### Table of volume per atom, formation energy and density of states near the Fermi level for crystals that contain molybdenum

Calculations with r2SCAN+rVV10, performed in VASP, provide the volume per atom, formation energy and density of states near the Fermi level of the 7 crystals that contain molybdenum tabulated below. Unlike the other columns, the mean atomic mass is derived from the formula alone and not from the calculations.

\begin{tabular}{lrrrr}
\hline
crystal & volume per atom (Å³) & formation energy (eV/atom) & mean atomic mass (u) & DOS within 0.2 eV of the Fermi level (states/eV per atom) \\
\hline
Al2Mo3 (P4/mbm) & 15.11 & 0.00 & 68.4 & 0.7 \\
NbVMo2 (P4/mmm) & 15.56 & -0.07 & 83.9 & 0.7 \\
TaMo3 (Fm-3m) & 16.08 & -0.12 & 117.2 & 0.5 \\
AlMo3 (Pm-3n) & 15.09 & -0.25 & 78.7 & 0.4 \\
WMoN2 (Pmm2) & 10.15 & -0.40 & 77.0 & 0.5 \\
NbMo2Si6 (C222) & 13.65 & -0.48 & 50.4 & 0.3 \\
ZrMoTeSe3 (P3m1) & 24.13 & -0.84 & 91.9 & 0.3 \\
\hline
\end{tabular}

Of all crystals listed, ZrMoTeSe3 shows the largest volume per atom (24.13 Å³). At the other end of the range stands WMoN2, with 10.15 Å³. In general, the volume per atom is larger where the mean atomic mass is higher. Against this tendency, TaMo3 has a higher mean atomic mass than ZrMoTeSe3 (117.2 u and 91.9 u) but a smaller volume per atom (16.08 Å³ and 24.13 Å³).